# Films that contain oxygen: calculated surface energy and ionisation energy

Calculations with PBE in SIESTA provided the surface energy and ionisation energy of the 11 films that contain oxygen listed here.

| crystal | crystal structure | film | surface energy (J/m²) | ionisation energy (eV) |
|---|---|---|---|---|
| Sr4Sb2O(100) | I4/mmm | 5.0 Å | 0.66 | 2.6 |
| NaFeO2(11-20) | R-3m | 9.2 Å | 0.80 | 3.3 |
| Mg2ZnO3(001) | Immm | 18.1 Å | 2.22 | 4.1 |
| Ba2LaNbO6(010) | C2/m | 9.2 Å | 1.12 | 4.8 |
| ZrO2(110) | I4_1/amd | 4.3 Å | 1.67 | 5.1 |
| BaTa2O6(100) | Pbam | 6.1 Å | 0.84 | 5.3 |
| Y2ScNbO7(010) | Cm | 9.6 Å | 1.21 | 5.3 |
| ZrHfO4(010) | P2_1/m | 7.2 Å | 0.99 | 5.9 |
| MgBe3O4(11-20) | P3m1 | 4.3 Å | 1.21 | 6.0 |
| CdSnO3(001) | Pnma | 11.1 Å | 1.07 | 6.5 |
| HfSnO4(100) | Cmmm | 13.7 Å | 0.87 | 7.4 |

The ionisation energy ranges from 2.6 eV for Sr4Sb2O(100) to 7.4 eV for HfSnO4(100). A plot of the ionisation energy against the surface energy would show no clear trend for this set.